For 8 crystals of three elements, the formation energy and maximum zone-centre phonon frequency without LO shift were calculated with PBEsol, using ABINIT. The results are collected in the table that follows.

| crystal | structure | formation energy (eV/atom) | max. phonon at Γ, no LO shift (cm⁻¹) |
|---|---|---|---|
| GaAlSb2 | I-42d | -0.120 | 314 |
| AlBP2 | P3m1 | -0.202 | 696 |
| YGaAs2 | P-4m2 | -0.482 | 225 |
| SnSiO4 | F-43m | -1.988 | 1083 |
| Ga2SbAs | P-4m2 | -0.190 | 238 |
| ZnGeN2 | R-3m | 0.049 | 628 |
| Ga2SbP | P-4m2 | -0.203 | 323 |
| HfNiGe | half-Heusler | -0.801 | 249 |

Within this set, formation energy and maximum zone-centre phonon frequency without LO shift vary without an evident link. AlBP2 and Ga2SbP have nearly the same formation energy, -0.202 eV/atom and -0.203 eV/atom, but clearly different maximum zone-centre phonon frequencies without LO shift: 696 cm⁻¹ and 323 cm⁻¹. The spread in formation energy is bounded by SnSiO4, at -1.988 eV/atom, and ZnGeN2, at 0.049 eV/atom.